Using r2SCAN+SOC in the unnamed code, the ionisation energy, band gap and electron affinity were calculated for 8 films that contain arsenic, and these values make up the table below. Before these calculations, the structures of the crystals had been relaxed with a different method, r2SCAN.

```
crystal,crystal structure,film,ionisation energy (eV),band gap (eV),electron affinity (eV)
CuAsS(100),Pnma,16.9 Å,4.4,0.18,4.21
Y4ScAs5(100),I4/m,9.0 Å,4.1,0.20,3.93
CuSiAsS(11-20),R3m,9.4 Å,5.2,0.43,4.81
SrCuAs(11-20),P6_3/mmc,6.3 Å,3.8,0.45,3.36
BaHfAs2(11-20),R-3m,8.0 Å,3.5,0.54,2.93
Sr2Au2AsP(11-20),P-6m2,4.4 Å,3.7,0.88,2.78
CuGeAsSe(11-20),R3m,3.9 Å,5.3,1.11,4.21
CuPbAsO4(010),P-1,11.4 Å,5.7,2.10,3.58
```

The electron affinity ranges from 2.78 eV for Sr2Au2AsP(11-20), which has the smallest electron affinity, up to 4.81 eV for CuSiAsS(11-20), which has the largest electron affinity. The electron affinity and the ionisation energy appear to be linked, since a larger electron affinity generally comes with a higher ionisation energy in this set. An example that breaks the trend is CuAsS(100), whose electron affinity of 4.21 eV is larger than the 3.58 eV of CuPbAsO4(010), but whose ionisation energy of 4.4 eV is lower than the 5.7 eV of CuPbAsO4(010). The 5 crystals that contain copper have a mean electron affinity of 4.03 eV, compared with 3.21 eV for the rest.